Fermi velocity, density of states near the Fermi level and maximum atomic spin moment of crystals of space group P4/mmm

Below are the Fermi velocity, density of states near the Fermi level and maximum atomic spin moment of 10 crystals of space group P4/mmm. They come from PBEsol calculations in Quantum ESPRESSO 7.5.

\begin{tabular}{lrrr}
\hline
crystal & mean Fermi velocity (×10⁵ m/s) & DOS within 0.2 eV of the Fermi level (states/eV per atom) & max. spin moment of an atom (μB) \\
\hline
ZnCo2Sn & 2.6 & 0.658 & 0.2 \\
TiVFe2 & 2.5 & 0.939 & 0.5 \\
Co3Ir & 2.9 & 1.357 & 1.8 \\
CoNi3 & 1.9 & 1.527 & 1.8 \\
AlFe2Co & 2.5 & 0.923 & 2.0 \\
MnAl2Cu & 4.3 & 0.449 & 2.1 \\
MnAl2Co & 3.6 & 0.466 & 2.1 \\
HfCrN2 & 6.1 & 0.333 & 2.4 \\
Mn2ZnAl & 3.7 & 0.686 & 2.5 \\
NbZn2Fe & 4.4 & 0.518 & 2.5 \\
\hline
\end{tabular}

The Fermi velocity largely follows the maximum atomic spin moment. Crystals with a larger maximum atomic spin moment mostly show a higher Fermi velocity. An exception is CoNi3. Its maximum atomic spin moment of 1.8 μB is larger than the 0.2 μB of ZnCo2Sn. Its Fermi velocity of 1.9 ×10⁵ m/s is lower than the 2.6 ×10⁵ m/s of ZnCo2Sn.